### Defect formation energy and density of states near the Fermi level of point defects in crystals that contain scandium

The table gives calculated defect formation energy and density of states near the Fermi level for 9 point defects in crystals that contain scandium. The calculations were done in Quantum ESPRESSO at the PBE level.

\begin{tabular}{lrrrr}
\hline
crystal & crystal structure & defect & defect formation energy (eV) & DOS within 0.4 eV of the Fermi level (states/eV per atom) \\
\hline
ScCo2 & cubic Laves & H interstitial, cell of 25 atoms & 0.11 & 1.139 \\
ScCu & CsCl type & Sc-on-Cu antisite, cell of 32 atoms & 2.27 & 0.920 \\
ScAu3 & P6\_3/mmc & Au interstitial, cell of 25 atoms & 2.95 & 0.488 \\
YScCo4B4 & P4/mmm & Sc vacancy, cell of 39 atoms & 4.53 & 0.460 \\
ScSb & rock salt & Sb vacancy, cell of 31 atoms & 2.89 & 0.327 \\
ScVSi2S2 & P4mm & Si-on-V antisite, cell of 24 atoms & 2.45 & 0.318 \\
ScTiN2 & Pmmn & Ti vacancy, cell of 31 atoms & 4.38 & 0.199 \\
ScTaC2 & R-3m & C interstitial, cell of 29 atoms & 3.44 & 0.199 \\
ScTaB4 & Pmmm & Sc-on-Ta antisite, −1.5\% biaxial strain in the (001) plane, cell of 24 atoms & -0.07 & 0.149 \\
\hline
\end{tabular}

The Sc vacancy in YScCo4B4 comes out with the highest defect formation energy in the table, 4.53 eV, while the Sc-on-Ta antisite in ScTaB4 has the lowest, -0.07 eV. The defect formation energy and the density of states near the Fermi level do not seem to be connected in any clear way here.

We consider neutral defects only, with energies taken relative to the pure elements as the source and sink of atoms.